The table lists the maximum gap near the Fermi level, defect formation energy and maximum shift of a host atom of 14 point defects in crystals that contain zirconium, calculated with r2SCAN in VASP.

```json
[
  {"crystal": "Zr2HfS6", "crystal structure": "P-3m1", "defect": "S vacancy (next to 3 Hf, 3 S and 1 Zr), cell of 35 atoms", "max. gap near the Fermi level (eV)": 0.997, "defect formation energy (eV)": -0.8, "max. shift of a host atom (Å)": 0.695},
  {"crystal": "ZrHfGe2O8", "crystal structure": "I-4", "defect": "F interstitial, cell of 25 atoms", "max. gap near the Fermi level (eV)": 3.773, "defect formation energy (eV)": 1.6, "max. shift of a host atom (Å)": 0.562},
  {"crystal": "Zr2SiGeO8", "crystal structure": "I-4", "defect": "Zr vacancy (site 2 of 2), cell of 23 atoms", "max. gap near the Fermi level (eV)": 2.791, "defect formation energy (eV)": 17.5, "max. shift of a host atom (Å)": 0.505},
  {"crystal": "SrZrTeO6", "crystal structure": "P312", "defect": "Zr interstitial, cell of 28 atoms", "max. gap near the Fermi level (eV)": 2.536, "defect formation energy (eV)": -3.8, "max. shift of a host atom (Å)": 0.478},
  {"crystal": "ZrHfTiGeO8", "crystal structure": "I-4", "defect": "O vacancy (next to 1 Ge), cell of 23 atoms", "max. gap near the Fermi level (eV)": 2.325, "defect formation energy (eV)": 4.3, "max. shift of a host atom (Å)": 0.345},
  {"crystal": "ZrHfO4", "crystal structure": "I4_1/a", "defect": "Zr interstitial, cell of 25 atoms", "max. gap near the Fermi level (eV)": 2.685, "defect formation energy (eV)": 3.7, "max. shift of a host atom (Å)": 0.230},
  {"crystal": "ScZrAgS4", "crystal structure": "Imma", "defect": "Zr vacancy, cell of 27 atoms", "max. gap near the Fermi level (eV)": 0.868, "defect formation energy (eV)": 9.5, "max. shift of a host atom (Å)": 0.188},
  {"crystal": "ZrSnSe2S2", "crystal structure": "Cm", "defect": "Sn-on-Zr antisite (site 2 of 2), cell of 24 atoms", "max. gap near the Fermi level (eV)": 0.400, "defect formation energy (eV)": 3.6, "max. shift of a host atom (Å)": 0.165},
  {"crystal": "ZrTiPb2O6", "crystal structure": "Pmm2", "defect": "O vacancy (next to 2 Zr), cell of 29 atoms", "max. gap near the Fermi level (eV)": 1.517, "defect formation energy (eV)": 5.6, "max. shift of a host atom (Å)": 0.144},
  {"crystal": "ZrC", "crystal structure": "zinc blende", "defect": "O interstitial, cell of 33 atoms", "max. gap near the Fermi level (eV)": 0.694, "defect formation energy (eV)": -2.0, "max. shift of a host atom (Å)": 0.139},
  {"crystal": "Mg2Zr3O8", "crystal structure": "P6_3mc", "defect": "O vacancy (next to 1 Mg and 3 Zr), cell of 25 atoms", "max. gap near the Fermi level (eV)": 2.207, "defect formation energy (eV)": 7.4, "max. shift of a host atom (Å)": 0.136},
  {"crystal": "ZrMnF6", "crystal structure": "Fm-3m", "defect": "Mn vacancy, cell of 31 atoms", "max. gap near the Fermi level (eV)": 2.700, "defect formation energy (eV)": 7.8, "max. shift of a host atom (Å)": 0.123},
  {"crystal": "Zr3N4", "crystal structure": "I-43d", "defect": "N vacancy, cell of 27 atoms", "max. gap near the Fermi level (eV)": 0.648, "defect formation energy (eV)": 0.1, "max. shift of a host atom (Å)": 0.123},
  {"crystal": "ZrHfTi2O8", "crystal structure": "P2", "defect": "O vacancy (site 1 of 4), cell of 23 atoms", "max. gap near the Fermi level (eV)": 2.821, "defect formation energy (eV)": 6.3, "max. shift of a host atom (Å)": 0.123}
]
```

The values show no clear connection between defect formation energy and maximum shift of a host atom. Of the crystals in the table, 3 contain germanium. Their mean maximum shift of a host atom is 0.471 Å, while that of the others is 0.231 Å.

Only neutral defects are considered, with energies given for exchange of atoms with the pure elements.